Calculated values of the density, density of states near the Fermi level and volume per atom are given below for 17 crystals that contain germanium. They were obtained with optB88-vdW, using SIESTA. The mean atomic mass given in the table is not a result of the calculations but follows directly from the formula.

| crystal | density (g/cm³) | DOS within 0.2 eV of the Fermi level (states/eV per atom) | mean atomic mass (u) | volume per atom (Å³) |
|---|---|---|---|---|
| CaGeBN (P4/nmm) | 3.948 | 0.142 | 34.4 | 14.5 |
| Si4GeSnC2 (Pm) | 3.977 | 0.169 | 41.0 | 17.1 |
| Ga2Ge2S5 (P-3m1) | 4.104 | 0.078 | 49.4 | 20.0 |
| GeSb2S4 (R-3m) | 4.506 | 0.458 | 63.5 | 23.4 |
| TaSi4Ge2C3 (R3m) | 5.341 | 0.322 | 47.5 | 14.8 |
| SrNi2Ge2 (I4/mmm) | 6.397 | 0.655 | 70.1 | 18.2 |
| In3Ge2 (R-3m) | 6.399 | 0.474 | 97.9 | 25.4 |
| TiGe2 (Fddd) | 6.446 | 0.379 | 64.4 | 16.6 |
| Co3NiSi3Ge (Pm) | 6.522 | 0.426 | 49.0 | 12.5 |
| Ti3Co3SiGe2 (P-6) | 6.697 | 0.806 | 54.9 | 13.6 |
| NiPd3Si3Ge (Pm) | 7.389 | 0.292 | 66.9 | 15.0 |
| NiRu3Si3Ge (Pm) | 7.725 | 0.435 | 64.8 | 13.9 |
| Pd3IrSi3Ge (Pm) | 8.860 | 0.246 | 83.5 | 15.7 |
| HfWSiGe (P2_1/m) | 11.492 | 0.470 | 115.8 | 16.7 |
| Pt4SiGe3 (Pm) | 12.592 | 0.270 | 128.3 | 16.9 |
| LaIr3Ge2 (P6/mmm) | 13.021 | 0.362 | 143.5 | 18.3 |
| BePt2Ge (Heusler) | 13.802 | 0.540 | 118.0 | 14.2 |

Among the crystals listed, BePt2Ge has the highest density, at 13.802 g/cm³, whereas the lowest density, 3.948 g/cm³, belongs to CaGeBN. A tendency is seen for the mean atomic mass to increase with the density: crystals with a higher density mostly show a higher mean atomic mass. Comparison of Ti3Co3SiGe2 with SrNi2Ge2 shows a departure from this pattern. The density of Ti3Co3SiGe2 is higher (6.697 g/cm³ compared with 6.397 g/cm³), whereas its mean atomic mass is lower (54.9 u compared with 70.1 u). The lower density of SrNi2Ge2, whose atoms are the heavier, is explained by the volume per atom. For SrNi2Ge2 it amounts to 18.2 Å³, whereas for Ti3Co3SiGe2 it is 13.6 Å³. The crystals In3Ge2 and Co3NiSi3Ge have nearly the same density (6.399 g/cm³ and 6.522 g/cm³), yet their mean atomic masses differ clearly (97.9 u and 49.0 u).